### Calculated volume per atom and Debye temperature of crystals of space group R3m

The table lists the volume per atom and Debye temperature of 10 crystals of space group R3m, calculated with MACE-MPA-0 in MACE 0.3.16.

| crystal | volume per atom (Å³) | elastic Debye temperature (K) |
|---|---|---|
| NbSiC2 | 12.74 | 540.13 |
| Hf2Ti2N3 | 12.05 | 475.25 |
| Co2NiCu | 11.21 | 464.24 |
| LaScCO | 15.28 | 439.27 |
| AlNiCu2 | 12.32 | 389.37 |
| GaIn3SbP3 | 27.32 | 257.94 |
| YInSeO | 23.46 | 250.04 |
| Mg2TeS | 28.71 | 249.10 |
| GaTlP2 | 24.17 | 236.67 |
| PtPbTeS | 24.32 | 116.04 |

The highest Debye temperature belongs to NbSiC2, at 540.13 K. The lowest Debye temperature belongs to PtPbTeS, at 116.04 K. In most cases, the volume per atom is smaller where the Debye temperature is higher. One case against the trend: for NbSiC2 the Debye temperature is 540.13 K and the volume per atom is 12.74 Å³, for Co2NiCu the Debye temperature is 464.24 K and the volume per atom is 11.21 Å³. The higher Debye temperature here comes with the larger volume per atom. GaIn3SbP3 and GaTlP2 also go against the tendency. The Debye temperature of GaIn3SbP3 is higher (257.94 K vs. 236.67 K), but its volume per atom (27.32 Å³) is larger than that of GaTlP2 (24.17 Å³).